This table covers 6 sheets that contain zirconium. It shows the ionisation energy, band gap and electron affinity of each. The values were computed with LDA, using PySCF. A separate relaxation with PBE+D3(BJ) gave the crystal structures.

| crystal | form | ionisation energy (eV) | band gap (eV) | electron affinity (eV) |
|---|---|---|---|---|
| ZrS2 | parallel, S over a deeper S | 6.72 | 0.87 | 5.85 |
| ZrSeS | turned 180°, S over Se | 5.96 | 0.36 | 5.60 |
| ZrSe2 | 2 layers | 5.69 | 0.17 | 5.53 |
| ZrHfSe4 | single layer | 5.73 | 0.33 | 5.40 |
| ZrNCl | 2 layers | 6.99 | 1.74 | 5.25 |
| ZrBrN | turned 180°, Br over N | 6.49 | 1.47 | 5.02 |

The largest band gap belongs to ZrNCl, with 1.74 eV. The smallest belongs to ZrSe2, with 0.17 eV. The band gap mostly grows with the ionisation energy. A few crystals may break this pattern. An exception: ZrS2 has an ionisation energy of 6.72 eV, above the 6.49 eV of ZrBrN. Its band gap, 0.87 eV, is smaller than the 1.47 eV of ZrBrN. The mean band gap is 0.29 eV for the 3 crystals that contain selenium. It is 1.36 eV for the others.